We calculated the band gap and density of 7 crystals that contain oxygen with PBEsol, using VASP, and the results are listed below.

```
crystal             band gap (eV)  density (g/cm³)
TaVO5 (Cmcm)                0.958            4.649
La2AlCu3O6 (C2/m)           2.108            5.557
TaNb2VO8 (C222)             0.000            6.278
MgCdO2 (R3m)                0.695            5.010
Nb2NiO6 (P4_2/mnm)          0.622            5.665
KNbO3 (Pm)                  1.907            4.659
ZrTeO (P-4m2)               0.000            5.637
```

Among these crystals, TaNb2VO8 has the highest density (6.278 g/cm³) and TaVO5 the lowest (4.649 g/cm³). If you compare pairs of crystals, the one with the higher density mostly has the smaller band gap. Compare La2AlCu3O6 with TaVO5: La2AlCu3O6 has a higher density (5.557 g/cm³ versus 4.649 g/cm³), and still its band gap of 2.108 eV is larger than the 0.958 eV of TaVO5. TaVO5 and KNbO3 almost match in density, at 4.649 g/cm³ and 4.659 g/cm³, but differ clearly in band gap, at 0.958 eV and 1.907 eV.

With PBEsol, calculated band gaps tend to come out smaller than measured ones.